Calculated values of lattice parameter a and band gap on the k-point mesh for a set of crystals of space group P-62m that contain fluorine

This table collects 8 crystals of space group P-62m that contain fluorine. Their lattice parameter a and band gap on the k-point mesh were calculated with VASP at the PBE+U level. A gap below 0.1 eV counts as zero. The mean atomic mass is not a calculated result. It follows directly from the formula.

```
crystal       a (Å)  gap on the k-point mesh (eV)  mean atomic mass (u)
Sr2Ca2Co3F14  6.938                          2.83                 33.25
Sr4Mn3F14     6.836                          3.95                 37.20
CsCrF4        9.834                          2.97                 43.48
Ba4Fe3F14     7.216                          3.71                 46.80
Ba4Mn3F14     7.198                          3.96                 46.67
Ba2Sr2Co3F14  7.111                          2.89                 42.51
Ba2Sr2Ni3F14  6.963                          5.12                 42.47
Sr4Fe3F14     6.972                          3.51                 37.33
```

Among the crystals in the table, CsCrF4 has the largest lattice parameter a at 9.834 Å, and Sr4Mn3F14 has the smallest at 6.836 Å. There is a general trend in the table for the lattice parameter a to be larger where the mean atomic mass is higher. The trend does not hold for Sr4Mn3F14 and Sr2Ca2Co3F14. Sr4Mn3F14 has a higher mean atomic mass than Sr2Ca2Co3F14 (37.20 u and 33.25 u). Its lattice parameter a of 6.836 Å is still smaller than the 6.938 Å of Sr2Ca2Co3F14.